Comparing films that contain lithium by surface energy and mean nearest-neighbour distance

Each of the 8 films that contain lithium in this table comes with its surface energy and mean nearest-neighbour distance, as calculated with PBEsol in GPAW.

```
crystal,crystal structure,film,surface energy (J/m²),mean nearest-neighbour distance (Å)
LiAlS2(11-20),P3m1,7.5 Å,0.33,2.23
LiRh(11-20),WC type,5.3 Å,1.86,2.53
LiGaAg2(110),Heusler,6.6 Å,0.96,2.66
LiMgSn(110),half-Heusler,6.7 Å,0.61,2.72
Li3Cd(110),Fm-3m,9.3 Å,0.66,2.81
LiZr(100),P4/nmm,7.5 Å,1.24,2.94
LiIn(110),CsCl type,4.7 Å,0.51,2.96
LiPb(110),CsCl type,14.9 Å,0.55,3.03
```

No crystal in the table exceeds the surface energy of LiRh(11-20), at 1.86 J/m², and none falls below that of LiAlS2(11-20), at 0.33 J/m². Sorting the crystals by surface energy does not bring any clear order to their mean nearest-neighbour distances.